### Calculated density, formation energy, mean nearest-neighbour distance and band gap for crystals of space group P1

This covers 9 crystals of space group P1. For each one the table gives density, formation energy, mean nearest-neighbour distance and band gap, calculated with r2SCAN in VASP.

| crystal | density (g/cm³) | formation energy (eV/atom) | mean nearest-neighbour distance (Å) | band gap (eV) |
|---|---|---|---|---|
| TaNbP2 | 8.801 | -1.0602 | 2.532 | 0.00 |
| La9Pd2Pt4 | 8.868 | -0.9483 | 3.002 | 0.00 |
| AlIn5SbAs3P2 | 5.076 | -0.3796 | 2.536 | 0.55 |
| ZnCd5W2N8 | 7.735 | -0.1765 | 2.004 | 1.63 |
| Ba4SnPb3S8 | 5.204 | -1.5448 | 2.803 | 1.70 |
| Ta6NbSbN8O8 | 7.872 | -1.9195 | 1.941 | 2.49 |
| Na4Mg2SeS3 | 2.069 | -1.3203 | 2.637 | 3.15 |
| MgZn3Si2Ge2N8 | 5.085 | -0.7880 | 1.843 | 3.33 |
| SiGe3N4O2 | 4.168 | -0.9855 | 1.730 | 3.86 |

The highest formation energy in the table belongs to ZnCd5W2N8 (-0.1765 eV/atom). The lowest belongs to Ta6NbSbN8O8 (-1.9195 eV/atom). Sorting by band gap doesn't put the formation energies in any clear order.